**Distance to the site's neighbours and density of states near the Fermi level for point defects in crystals that contain selenium**

Using tblite 0.8.0 with GFN1-xTB, we calculated the distance to the site's neighbours and density of states near the Fermi level of 9 point defects in crystals that contain selenium, and the results are collected in the table.

```
crystal     crystal structure                      defect  mean distance to neighbours (Å)  DOS within 0.4 eV of the Fermi level (states/eV per atom)
NbMo3Se8                 Pmm2  Te-doped, cell of 24 atoms                           2.7458                                                      0.320
NbSeS                       –             8.33% Bi, sheet                           2.6935                                                      0.890
TaMo3Se2S6                 Pm                    8.33% As                           2.6656                                                      0.313
NbWSeS3                     –             16.7% Cl, sheet                           2.5798                                                      0.481
ZrTiSe4                     –               25% Al, sheet                           2.5188                                                      0.854
TiSe2                       –               25% Sc, sheet                           2.5129                                                      0.962
PtSeS                       –             8.33% As, sheet                           2.4279                                                      0.176
NbSe2                       –              4.17% P, sheet                           2.4018                                                      0.954
PtSe2                       –              12.5% P, sheet                           2.3663                                                      0.351
```

Sorted by distance to the site's neighbours, the crystals fall in no recognizable order of density of states near the Fermi level. Values of distance to the site's neighbours range from 2.3663 Å for PtSe2 with 12.5% P up to 2.7458 Å for Te-doped NbMo3Se8.